The table lists 10 point defects in crystals that contain oxygen together with their defect formation energy and maximum shift of a host atom. All values were calculated with PET-OMat-S+D3(BJ) in UPET.

```
crystal     crystal structure                                                                     defect  defect formation energy (eV)  max. shift of a host atom (Å)
Li3AlGa2O6               C2/m                                 Li vacancy (site 2 of 2), cell of 35 atoms                           4.5                           0.12
Li5CuSO2               P4/mmm                                         S-on-Cu antisite, cell of 36 atoms                           0.9                           0.14
AlIn3O6                    R3                                           H interstitial, cell of 41 atoms                           0.7                           0.23
BaTiO3                    R3m     Ba vacancy, −1.6% biaxial strain in the (0001) plane, cell of 34 atoms                           8.9                           0.09
MgZn3O4                  P3m1  Mg interstitial, −2% biaxial strain in the (0001) plane, cell of 33 atoms                           1.3                           1.65
Li2TaNbO6                  R3                          Ta-on-Li antisite (site 1 of 2), cell of 40 atoms                           2.5                           0.22
MgZnO2                   P3m1                                        Mg-on-Zn antisite, cell of 36 atoms                          −2.5                           0.04
Gd2O3                    Ia-3                                           O interstitial, cell of 41 atoms                           5.8                           0.26
HfO2                   P2_1/c                                               Hf vacancy, cell of 23 atoms                          16.7                           0.53
SrTiO3       cubic perovskite                                           H interstitial, cell of 41 atoms                           3.1                           0.18
```

Does the defect formation energy follow the maximum shift of a host atom? For these crystals, no clear pattern emerges. Of all the crystals, the Mg interstitial in MgZn3O4 has the largest maximum shift of a host atom, with 1.65 Å. At the other end stands the Mg-on-Zn antisite in MgZnO2, with 0.04 Å.

All defects here carry no charge. The energies refer to exchange of atoms with the pure elements.